Below are 9 crystals that contain iron. For each one, unnamed-code calculations at the LDA level give the Poisson's ratio and maximum zone-centre phonon frequency without LO shift shown.

<table>
<tr><th>crystal</th><th>Poisson's ratio</th><th>max. phonon at Γ, no LO shift (cm⁻¹)</th></tr>
<tr><td>MnFe (CsCl type)</td><td>0.323</td><td>242.55</td></tr>
<tr><td>FeCo (CsCl type)</td><td>0.319</td><td>245.62</td></tr>
<tr><td>Mn4FeCo3 (P4/mmm)</td><td>0.317</td><td>314.92</td></tr>
<tr><td>AlFe7 (I4/mmm)</td><td>0.297</td><td>387.28</td></tr>
<tr><td>Mn2FeNi (P4/mmm)</td><td>0.263</td><td>279.20</td></tr>
<tr><td>Al3Fe5 (Cmmm)</td><td>0.257</td><td>429.09</td></tr>
<tr><td>FeRuSe4 (P2/m)</td><td>0.234</td><td>316.84</td></tr>
<tr><td>V4FeCuO12 (P-1)</td><td>0.224</td><td>966.69</td></tr>
<tr><td>FeRuS4 (P2/m)</td><td>0.218</td><td>492.31</td></tr>
</table>

The Poisson's ratio is highest for MnFe, at 0.323, and lowest for FeRuS4, at 0.218. The Poisson's ratio and the maximum zone-centre phonon frequency without LO shift mostly move in opposite directions: where the Poisson's ratio is higher, the maximum zone-centre phonon frequency without LO shift is usually lower. Mn4FeCo3 and Mn2FeNi go against the tendency. The Poisson's ratio of Mn4FeCo3 is higher (0.317, compared with 0.263), and still its maximum zone-centre phonon frequency without LO shift is higher: 314.92 cm⁻¹ compared with 279.20 cm⁻¹. If you average the Poisson's ratio over the 3 crystals that contain manganese, you get 0.301. For the remaining crystals you get 0.258.